The lattice parameter a and density below are computed values. We got them with MACE-MPA-0 in MACE, for 10 crystals of space group P-31c.

```
crystal    a (Å)  density (g/cm³)
Li2MnF6    5.066              3.0
CaLiAlF6   5.106              2.9
CaLiVF6    5.268              3.0
CaLiInF6   5.366              3.6
Nb6CN2     5.379              7.9
LiGaNiCl6  6.100              3.2
LiGaPtCl6  6.216              4.2
LiGaPdCl6  6.220              3.5
ThPbBr6    7.310              4.9
ThPbI6     7.803              5.2
```

For the lattice parameter a, the two ends are ThPbI6 at 7.803 Å and Li2MnF6 at 5.066 Å. Put the density next to the lattice parameter a. Mostly, when one goes up, so does the other. But look at Nb6CN2 and LiGaPdCl6. Nb6CN2 has the higher density, 7.9 g/cm³ against 3.5 g/cm³. Yet its lattice parameter a is smaller: 5.379 Å against 6.220 Å. In the series LiGaNiCl6 6.100 Å, LiGaPdCl6 6.220 Å, LiGaPtCl6 6.216 Å, only one element changes, going down the group. The lattice parameter a doesn't follow a simple trend here.